This entry records change in volume per atom and distance to the site's neighbours of 19 point defects in crystals that contain germanium. The values were calculated with PET-OMat-S, using UPET.

```
crystal    crystal structure                                             defect  change in volume (%)  mean distance to neighbours (Å)
Si11Ge3                 Imm2                                            9.09% B                -5.818                           2.1470
Si3Ge                     Cm                                            5.56% B                -3.449                           2.1144
Zr2SiGeO8              P-4m2                         Sb-doped, cell of 24 atoms                -3.397                           1.9834
InAuGe2N4                I-4                         Zn-doped, cell of 32 atoms                -1.056                           2.1607
Ti3V2Ge3            P6_3/mcm                         Fe-doped, cell of 32 atoms                -0.508                           2.5801
Ti4Si3Ge                Fmmm                         Al-doped, cell of 32 atoms                -0.415                           2.7576
Ge                      R-3m  6.25% Ga, +1.6% biaxial strain in the (111) plane                -0.168                           2.4839
W4Si5Ge3                Amm2                                           8.33% Mo                -0.043                           2.6619
ScAgGe                 P-62m                         As-doped, cell of 27 atoms                 0.102                           2.8401
Ru5Si4Ge                R-3m                                           8.33% Al                 0.155                           2.5835
Ta2SiGe                 Pmm2                         Ga-doped, cell of 32 atoms                 0.196                           2.9113
Pd4SiGe3              P2_1/m                                           6.25% Au                 1.039                           2.8201
MgGeSeS                 Pmm2                         Sb-doped, cell of 32 atoms                 1.181                           2.8118
MgZnGe2O6                 R3                         Sb-doped, cell of 40 atoms                 1.712                           2.0103
Si3Ge4                  Imm2                         In-doped, cell of 28 atoms                 2.221                           2.6076
W3Si5Ge                 Fmm2                         In-doped, cell of 27 atoms                 2.595                           2.7348
Si2GeN4                   Pm                                            12.5% C                 2.636                           1.8259
CoNiSi3Ge                R3m                         Al-doped, cell of 24 atoms                 3.983                           2.5527
GeSnO4                  Cmmm                          P-doped, cell of 24 atoms                 8.526                           2.3708
```

The largest change in volume per atom was found for P-doped GeSnO4, at 8.526 %. The smallest change in volume per atom was that of Si11Ge3 with 9.09% B, at -5.818 %. Across these crystals, the change in volume per atom showed no clear dependence on the distance to the site's neighbours.